Mean nearest-neighbour distance, maximum zone-centre phonon frequency without LO shift and minimum optical phonon frequency of crystals that contain molybdenum

For 12 crystals that contain molybdenum, the table gives the mean nearest-neighbour distance, maximum zone-centre phonon frequency without LO shift and minimum optical phonon frequency. These values come from calculations with PET-MAD-S 1.6, carried out in UPET 0.3.1.

```
crystal             mean nearest-neighbour distance (Å)  max. phonon at Γ, no LO shift (cm⁻¹)  min. optical phonon at Γ (cm⁻¹)
HfMoN2 (Pnnm)                                      2.23                                623.81                             69.2
Nb5MoAs3C3 (P3m1)                                  2.34                                628.27                             56.2
TaPtMo2 (P4_2/mmc)                                 2.56                                260.22                             38.2
HfMoO5 (C2)                                        1.88                                920.24                            -82.6
WMo2Se9 (P-3m1)                                    2.44                                302.52                            -61.4
Hf3Mo3CN5 (P2/m)                                   2.16                                702.77                           -228.1
W3MoS12 (P4mm)                                     2.21                                534.62                            -90.5
YInMoSnS8 (I-4m2)                                  2.36                                503.53                            -70.8
TiMo2 (I4/mmm)                                     2.71                                261.60                            203.0
Ti2MoN3 (P-3m1)                                    2.12                                586.75                            139.7
WMoO6 (Imma)                                       1.80                               1005.98                           -229.3
RuMo (WC type)                                     2.69                                148.45                            117.0
```

Of all the crystals listed, WMoO6 has the highest maximum zone-centre phonon frequency without LO shift (1005.98 cm⁻¹) and RuMo the lowest (148.45 cm⁻¹). On the whole, crystals with a larger mean nearest-neighbour distance have a lower maximum zone-centre phonon frequency without LO shift, though there are exceptions. Nb5MoAs3C3 does not fit this tendency: its mean nearest-neighbour distance is larger than that of W3MoS12 (2.34 Å against 2.21 Å), yet its maximum zone-centre phonon frequency without LO shift is higher (628.27 cm⁻¹ against 534.62 cm⁻¹). If we look down the frequency column and find a negative number, we should take it as an imaginary frequency. That is the sign that the structure would not remain stable in this arrangement.